For 16 crystals of three elements we calculated the minimum direct gaps with r2SCAN0 in VASP 6.6.1, and the results are gathered in the table below. These calculations start from structures that had already been relaxed with PBEsol. The mean atomic mass is not a result of the calculations but follows directly from the chemical formula.

| crystal | mean atomic mass (u) | minimum direct gap (eV) |
|---|---|---|
| CsCaF3 (cubic perovskite) | 46.0 | 10.58 |
| LaY3N4 (Cmmm) | 57.7 | 2.04 |
| FeAsCl (Pmn2_1) | 55.4 | 2.61 |
| YTaO4 (P-4m2) | 55.6 | 5.39 |
| Al5InN6 (C2/m) | 27.8 | 6.01 |
| SiGeO4 (Cmmm) | 27.5 | 6.42 |
| TiGeO3 (cubic perovskite) | 33.7 | 4.13 |
| Ga3As2P (Imm2) | 65.0 | 2.75 |
| CaSnO3 (cubic perovskite) | 41.4 | 5.86 |
| Mg2AsI (P3m1) | 62.6 | 3.51 |
| LiScO2 (Pnma) | 21.0 | 7.15 |
| Cs2SnBr6 (Fm-3m) | 96.0 | 3.38 |
| Cs2SnCl6 (Fm-3m) | 66.4 | 5.08 |
| CaClF (P4/nmm) | 31.5 | 8.37 |
| SrMg2Sb2 (P-3m1) | 76.0 | 3.23 |
| Y3TaO7 (Cmcm) | 50.9 | 6.19 |

The largest minimum direct gap in the table belongs to CsCaF3 (10.58 eV), and the smallest to LaY3N4 (2.04 eV). As a rule of thumb for this table, a higher mean atomic mass goes along with a smaller minimum direct gap, though not in every case. Cs2SnCl6 and FeAsCl break the pattern: Cs2SnCl6 has the higher mean atomic mass of the two (66.4 u versus 55.4 u), and still its minimum direct gap (5.08 eV) is larger than that of FeAsCl (2.61 eV). The 3 crystals that contain calcium have a mean minimum direct gap of 8.27 eV, while the others average 4.45 eV.